**Computed work function and density of states near the Fermi level of films with (10-10) faces**

The following work function and density of states near the Fermi level values were obtained from unnamed-code calculations with r2SCAN+SOC. The set comprised 7 films with (10-10) faces. Before these calculations, all structures were relaxed with PBE.

```
crystal,crystal structure,film,work function (eV),DOS within 0.2 eV of the Fermi level (states/eV per atom)
HfNb2N3(10-10),–,"8 Å, Hf at the surface",4.0,0.3
Nb2InN3(10-10),–,"8 Å, In at the surface",4.1,0.3
NbN(10-10),–,"8 Å, Nb at the surface",3.7,0.4
TiTaN2(10-10),P-3m1,12.7 Å,4.2,0.6
PtBi2(10-10),P31m,11.6 Å,4.0,0.4
TaNb2N3(10-10),–,"8 Å, Ta at the surface",4.1,0.5
LaInPt(10-10),P-62m,13.4 Å,2.9,0.7
```

The data showed no consistent trend between the work function and the density of states near the Fermi level. The 4 crystals that contain niobium had a mean density of states near the Fermi level of 0.4 states/eV per atom, the others one of 0.6 states/eV per atom.